The following table gathers calculated net spin moments per atom for 17 crystals that contain manganese. The calculations were performed in GPAW 26.7.0 at the PBEsol level. The calculations start from structures that had been relaxed with PBE. The mean atomic mass is not a result of the calculations but follows directly from the chemical formula.

| crystal | net moment per atom (μB) | mean atomic mass (u) |
|---|---|---|
| MnGa4 (Im-3m) | 0.000 | 66.77 |
| MgMnSO (Cm) | 0.000 | 31.83 |
| MnCu7Bi4 (Amm2) | 0.281 | 111.31 |
| Cs2MnAuCl6 (P-3m1) | 0.410 | 73.04 |
| Mg4MnS5 (P3m1) | 0.500 | 31.25 |
| MnFeNi2P2 (Pmn2_1) | 0.515 | 48.35 |
| Mn2GaCoN (P4/mmm) | 0.531 | 50.51 |
| NbMn2AlS6 (R3) | 0.600 | 42.21 |
| BaCaMn2O6 (Fm-3m) | 0.600 | 38.33 |
| MnCoSn2O6 (R3) | 0.790 | 44.73 |
| Mn2AlGa2 (Cmmm) | 0.993 | 55.26 |
| MnFePt6 (P4/mmm) | 1.085 | 160.16 |
| Mn2ZnTe4 (spinel) | 1.124 | 97.95 |
| Mn2P (P-62m) | 1.137 | 46.95 |
| MnFeNi6 (P4/mmm) | 1.229 | 57.87 |
| MnCdS2 (Pmn2_1) | 1.250 | 57.87 |
| MnCo4Ni3 (P-4m2) | 1.435 | 58.34 |

Knowing the mean atomic mass of a crystal in this set would tell one little about its net spin moment per atom. Averaged over the 3 crystals that contain nickel, the net spin moment per atom is 1.060 μB, compared with 0.664 μB for the others.